Using VASP 6.6.1 with PBE, the maximum atomic spin moment, formation energy and band gap of 12 crystals that contain oxygen were calculated, and they are listed in the following table.

| crystal | structure | max. spin moment of an atom (μB) | formation energy (eV/atom) | band gap (eV) |
|---|---|---|---|---|
| Na3LiFe4O8 | P1 | 3.535 | -1.5651 | 1.47 |
| Nb2NiSnO8 | C2/m | 1.577 | -2.0083 | 1.42 |
| NaMnAsO4 | Pnma | 4.500 | -1.5249 | 0.75 |
| TiMn3O6 | R3 | 4.188 | -2.0509 | 0.44 |
| LiMg6CrO8 | P4/mmm | 2.758 | -2.5196 | 0.20 |
| LiScMn2O4 | Pmmm | 2.883 | -2.0174 | 0.00 |
| NdO | rock salt | 3.210 | -2.9306 | 0.00 |
| SrCoSO2 | P4/mmm | 1.899 | -1.1573 | 0.00 |
| V2WMoO8 | P1 | 1.621 | -2.0112 | 0.00 |
| Li2MnCr3O8 | P6_3mc | 3.141 | -1.9811 | 0.00 |
| BaCoCO2 | P4/mmm | 0.887 | -0.5494 | 0.00 |
| TiGa3O6 | R3 | 0.746 | -2.0214 | 0.00 |

Comparing the formation energy with the maximum atomic spin moment across the table reveals no clear pattern. With a formation energy of -2.0112 eV/atom, V2WMoO8 is very close to Li2MnCr3O8 (-1.9811 eV/atom), but its maximum atomic spin moment of 1.621 μB differs clearly from the 3.141 μB of Li2MnCr3O8.

Whether all of these crystals can be made is not shown by the calculations, and some exist only on paper.